**Crystals of space group C2/m compared by mean nearest-neighbour distance and Fermi velocity**

The table below lists the mean nearest-neighbour distance and Fermi velocity of 8 crystals of space group C2/m, calculated with PBEsol in GPAW. The mean atomic mass needs no calculation, since the formula alone fixes it.

```json
[
  {"crystal": "Te", "mean nearest-neighbour distance (Å)": 3.0930, "mean atomic mass (u)": 127.60, "mean Fermi velocity (×10⁵ m/s)": 7.8},
  {"crystal": "Pd2RhIr", "mean nearest-neighbour distance (Å)": 2.7000, "mean atomic mass (u)": 126.99, "mean Fermi velocity (×10⁵ m/s)": 3.4},
  {"crystal": "In2Sn", "mean nearest-neighbour distance (Å)": 3.2844, "mean atomic mass (u)": 116.12, "mean Fermi velocity (×10⁵ m/s)": 11.7},
  {"crystal": "Cu2AgPt", "mean nearest-neighbour distance (Å)": 2.6243, "mean atomic mass (u)": 107.51, "mean Fermi velocity (×10⁵ m/s)": 7.1},
  {"crystal": "In2CuSn", "mean nearest-neighbour distance (Å)": 2.7992, "mean atomic mass (u)": 102.97, "mean Fermi velocity (×10⁵ m/s)": 11.1},
  {"crystal": "Zr2SiGe", "mean nearest-neighbour distance (Å)": 2.7218, "mean atomic mass (u)": 70.79, "mean Fermi velocity (×10⁵ m/s)": 4.1},
  {"crystal": "Al3Ir", "mean nearest-neighbour distance (Å)": 2.6090, "mean atomic mass (u)": 68.29, "mean Fermi velocity (×10⁵ m/s)": 5.9},
  {"crystal": "V2GeC", "mean nearest-neighbour distance (Å)": 2.1540, "mean atomic mass (u)": 46.63, "mean Fermi velocity (×10⁵ m/s)": 3.2}
]
```

In2Sn has the highest Fermi velocity in the table, at 11.7 ×10⁵ m/s, and V2GeC the lowest, at 3.2 ×10⁵ m/s. A higher Fermi velocity tends to come with a larger mean nearest-neighbour distance in this table. Cu2AgPt and Zr2SiGe go against this: Cu2AgPt has a Fermi velocity of 7.1 ×10⁵ m/s and Zr2SiGe one of 4.1 ×10⁵ m/s, but the mean nearest-neighbour distance is 2.6243 Å for Cu2AgPt and 2.7218 Å for Zr2SiGe, so that of Cu2AgPt is smaller.